The table below has 13 crystals of three elements in it. The columns are Fermi velocity and volume per atom. None of it is measured. It all comes from PBEsol runs in VASP 6.6.1.

| crystal | structure | mean Fermi velocity (×10⁵ m/s) | volume per atom (Å³) |
|---|---|---|---|
| MgBC | P-6m2 | 11.385 | 8.661 |
| BeCo2Ge | Heusler | 2.926 | 10.011 |
| FeCo2Cu | P4/mmm | 3.387 | 10.816 |
| CoNiMo | I4mm | 2.848 | 11.893 |
| NiCuRu2 | R3m | 3.324 | 12.376 |
| TiCo2Ag | P4/mmm | 2.242 | 12.629 |
| NiCuSi | half-Heusler | 8.185 | 12.912 |
| Fe2PdRu | P4/mmm | 2.000 | 13.000 |
| Rh2WMo | P4/mmm | 7.146 | 14.365 |
| AgPt2Ir | C2/m | 2.743 | 15.091 |
| Ga2PBr | P4/mmm | 7.520 | 19.494 |
| MgSiSb2 | R-3m | 7.447 | 23.516 |
| HgPbSe2 | P4/mmm | 6.717 | 25.619 |

Sort by the Fermi velocity and look at the volume per atom. It jumps around. No clear relation.